Calculated linear thermal expansion coefficient at 300 K and effective electron mass for 6 crystals of space group Cm that contain nitrogen are tabulated here. Method: PBEsol, program: VASP.

| crystal | linear thermal expansion at 300 K (×10⁻⁶/K) | electron mass (mₑ) |
|---|---|---|
| Ga3InN4 | 3.95 | 0.12 |
| GaInN2 | 3.94 | 0.06 |
| B2PN | 3.42 | 0.46 |
| GaAl3N4 | 3.09 | 0.27 |
| B4PN3 | 2.78 | 0.43 |
| AlB3N4 | 2.57 | 0.47 |

Of all entries, AlB3N4 has the largest effective electron mass at 0.47 mₑ, while GaInN2 has the smallest at 0.06 mₑ. As a rule, though not without exceptions, a crystal with a larger linear thermal expansion coefficient at 300 K has a smaller effective electron mass. Ga3InN4 and GaInN2 run against this: Ga3InN4 has the larger linear thermal expansion coefficient at 300 K (3.95 ×10⁻⁶/K against 3.94 ×10⁻⁶/K), yet its effective electron mass is larger, 0.12 mₑ against 0.06 mₑ. Crystals that contain boron, 3 in all, show a mean effective electron mass of 0.45 mₑ. For the others the mean is 0.15 mₑ.